Bulk modulus, density and lattice parameter a of crystals with the spinel structure that contain tellurium

We calculated bulk modulus, density and lattice parameter a for 6 crystals with the spinel structure that contain tellurium with MACE-MPA-0. MACE 0.3.16 was used for all runs. The results are listed below.

| crystal | bulk modulus (GPa) | density (g/cm³) | a (Å) |
|---|---|---|---|
| LiTi2Te4 | 41.91 | 5.24 | 11.5816 |
| Cr2FeTe4 | 42.27 | 6.13 | 11.3279 |
| FeNi2Te4 | 54.74 | 7.55 | 10.6369 |
| Ni2CuTe4 | 64.48 | 7.17 | 10.8584 |
| Co2CuTe4 | 71.27 | 7.41 | 10.7450 |
| CuRh2Te4 | 78.83 | 7.65 | 11.0655 |

CuRh2Te4 has the highest bulk modulus in the table, at 78.83 GPa. LiTi2Te4 has the lowest, at 41.91 GPa. Where the bulk modulus is higher, the density is mostly higher too. The tendency does not hold for Ni2CuTe4 and FeNi2Te4. Here Ni2CuTe4 has the higher bulk modulus, 64.48 GPa against 54.74 GPa, but a lower density, 7.17 g/cm³ against 7.55 g/cm³. Averaged over the 3 crystals that contain copper, the bulk modulus is 71.53 GPa. Over the remaining crystals it is 46.31 GPa.